# Elastic constant C44, shear modulus and elastic constant C11 of crystals that contain ruthenium

We calculate the elastic constant C44, shear modulus and elastic constant C11 of 10 crystals that contain ruthenium with MACE-MPA-0 in MACE 0.3.16 and collect the values in the table below.

| crystal | structure | C44 (GPa) | shear modulus (GPa) | C11 (GPa) |
|---|---|---|---|---|
| CoRh7Ru6 | P3m1 | 130.14 | 158 | 568.67 |
| RuGe | P2_13 | 119.36 | 87 | 246.25 |
| AlRu | CsCl type | 118.68 | 121 | 354.81 |
| NbRu3O8 | R-3 | 113.73 | 83 | 391.93 |
| NbAlRu2 | P4/mmm | 107.34 | 118 | 428.30 |
| YAlRu3Si | P6_3/mmc | 72.08 | 53 | 204.56 |
| Co3Au3Ru2 | P4mm | 63.89 | 52 | 220.29 |
| NbCo3Ru2 | P3m1 | 56.82 | 73 | 329.78 |
| EuPdRuAs2 | P4/nmm | 43.08 | 40 | 145.81 |
| Ba2LaRuO6 | R-3 | 40.07 | 29 | 170.64 |

In most pairs of crystals, the one with the higher elastic constant C44 also has the higher shear modulus. Compare RuGe with AlRu: RuGe has the higher elastic constant C44 (119.36 GPa versus 118.68 GPa) but the lower shear modulus (87 GPa versus 121 GPa). The elastic constant C44 ranges from 40.07 GPa for Ba2LaRuO6 to 130.14 GPa for CoRh7Ru6.